Results for crystals that contain scandium: mean nearest-neighbour distance and band gap

The table below holds the mean nearest-neighbour distance and band gap of 10 crystals that contain scandium, obtained from MS2 calculations performed in VASP. The column of mean atomic mass is derived from the formula alone.

```
crystal,mean nearest-neighbour distance (Å),mean atomic mass (u),band gap (eV)
ScAlSi2O7 (C2),1.692,21.8,5.095
ScN (zinc blende),2.120,29.5,2.608
YSc8InN10 (P-1),2.236,35.2,0.735
YScAlN3 (C2/m),2.107,33.8,0.620
ScInN2 (P4/mmm),2.289,46.9,0.602
ScGeSbTe4 (Cmme),2.942,107.1,0.000
ScAs (rock salt),2.734,59.9,0.000
Sc3AlC (Pm-3m),2.443,34.8,0.000
Sc3InB (Pm-3m),2.536,52.1,0.000
Sc3SnB (Pm-3m),2.520,52.9,0.000
```

A higher mean atomic mass mostly goes with a larger mean nearest-neighbour distance. YSc8InN10 departs from this trend: its mean atomic mass of 35.2 u exceeds the 34.8 u of Sc3AlC, yet its mean nearest-neighbour distance of 2.236 Å is smaller than the 2.443 Å of Sc3AlC.